Computed longitudinal speed of sound, shear modulus and elastic constant C33 for crystals that contain sulfur

This entry records the longitudinal speed of sound, shear modulus and elastic constant C33 of 9 crystals that contain sulfur. The values came from PET-OMAD-S calculations run in UPET.

```
crystal           longitudinal speed of sound (km/s)  shear modulus (GPa)  C33 (GPa)
LiGaS2 (I-42d)                                 4.997                 21.6      64.41
ZnBi2S4 (I-42d)                                3.834                 20.5      74.02
AlAgS2 (P3m1)                                  5.091                 25.8     188.82
LiSbS3 (R3c)                                   4.692                 25.1      92.36
ZnBeS2 (R3m)                                   6.421                 44.0     174.45
HgS (P6_3mc)                                   3.168                 13.4      90.04
Hg5Se2S3 (I-4m2)                               3.034                 13.6      62.33
ZnCuAgGeS4 (I-4)                               4.869                 26.3     101.23
Ge2SeS3 (R-3m)                                 4.784                 36.2     119.87
```

The table showed a tendency for the elastic constant C33 to be higher in crystals whose shear modulus was higher. One case ran the other way: LiGaS2, with the higher shear modulus (21.6 GPa against 13.4 GPa for HgS), had an elastic constant C33 of 64.41 GPa, lower than the 90.04 GPa of HgS. For Ge2SeS3 and AlAgS2 the tendency did not hold either. The shear modulus was 36.2 GPa for Ge2SeS3 and 25.8 GPa for AlAgS2, so the shear modulus of Ge2SeS3 was higher. The elastic constant C33 was 119.87 GPa for Ge2SeS3 and 188.82 GPa for AlAgS2, so the elastic constant C33 of Ge2SeS3 was lower. The highest elastic constant C33 in the table was found for AlAgS2, at 188.82 GPa. The lowest elastic constant C33 was that of Hg5Se2S3, at 62.33 GPa. AlAgS2 and ZnCuAgGeS4 had nearly the same shear modulus (25.8 GPa and 26.3 GPa) but clearly different values of elastic constant C33 (188.82 GPa and 101.23 GPa).